Maximum atomic spin moment and maximum gap near the Fermi level for a set of point defects in crystals that contain gallium

The table below lists 7 point defects in crystals that contain gallium with their maximum atomic spin moment and maximum gap near the Fermi level, all calculated with rSCAN in VASP. We took structures that had already been relaxed with r2SCAN.

| crystal | crystal structure | defect | max. spin moment of an atom (μB) | max. gap near the Fermi level (eV) |
|---|---|---|---|---|
| GaCuSe2 | I-42d | 25% Hf | 0.4 | 0.7 |
| ScAl2GaO6 | Imm2 | P-doped, cell of 40 atoms | 0.3 | 1.1 |
| Al3Ga2InN6 | Cm | Al vacancy (site 3 of 3), cell of 35 atoms | 0.5 | 1.3 |
| GaAlN2 | P3m1 | Al vacancy (site 1 of 2), cell of 31 atoms | 0.5 | 1.4 |
| Al2GaF9 | Cmmm | S-doped, cell of 24 atoms | 0.6 | 2.2 |
| MgScGaO4 | Imma | Ga vacancy, cell of 27 atoms | 0.4 | 3.0 |
| GaHO2 | Pmn2_1 | Mg-doped, cell of 32 atoms | 0.2 | 4.0 |

The maximum gap near the Fermi level and the maximum atomic spin moment appear unrelated in this table, at least in any clear way. If we take only the 3 crystals that contain oxygen, the mean maximum gap near the Fermi level is 2.7 eV. For the rest it is 1.4 eV. The maximum gap near the Fermi level is largest for Mg-doped GaHO2 (4.0 eV) and smallest for GaCuSe2 with 25% Hf (0.7 eV).